**Calculated Young's modulus, bulk modulus and volume per atom of crystals that contain hafnium**

Using UPET 0.3.1, we computed the Young's modulus, bulk modulus and volume per atom of 10 crystals that contain hafnium at the PET-OMat-S level. The results are listed in the table.

| crystal | structure | Young's modulus (GPa) | bulk modulus (GPa) | volume per atom (Å³) |
|---|---|---|---|---|
| Hf2WMoN4 | C2/m | 411.9 | 291 | 11.000 |
| Hf2TaNbC2N2 | R3m | 376.5 | 264 | 11.599 |
| HfTi4CN4 | R3m | 395.3 | 253 | 10.191 |
| HfSi3Ge2N8 | Cm | 383.5 | 220 | 9.948 |
| Hf2Nb4B2C3 | C2 | 346.0 | 202 | 13.198 |
| Hf2NbFeO8 | Cmm2 | 235.5 | 195 | 12.173 |
| Hf6AlSiC4 | P-6m2 | 283.1 | 168 | 15.027 |
| Hf3Ru3BiP2 | P-6 | 167.2 | 161 | 16.878 |
| HfFe4W | P6_3mc | 173.4 | 145 | 12.988 |
| HfZnCd | Pma2 | 124.0 | 99 | 18.938 |

The largest volume per atom in the table belongs to HfZnCd (18.938 Å³) and the smallest volume per atom to HfSi3Ge2N8 (9.948 Å³). For the majority of entries, a crystal whose Young's modulus is higher than that of another has a smaller volume per atom. Comparing Hf2WMoN4 and HfSi3Ge2N8 shows a deviation from this behaviour, since Hf2WMoN4 combines a higher Young's modulus (411.9 GPa against 383.5 GPa) with a volume per atom that is larger (11.000 Å³ against 9.948 Å³). Hf2Nb4B2C3 and Hf2NbFeO8 provide another counterexample, since Hf2Nb4B2C3 combines the higher Young's modulus of the two (346.0 GPa vs. 235.5 GPa) with a volume per atom that is larger than that of Hf2NbFeO8 (13.198 Å³ vs. 12.173 Å³). A mean volume per atom of 10.684 Å³ is found for the 4 crystals that contain nitrogen, and one of 14.867 Å³ for all others.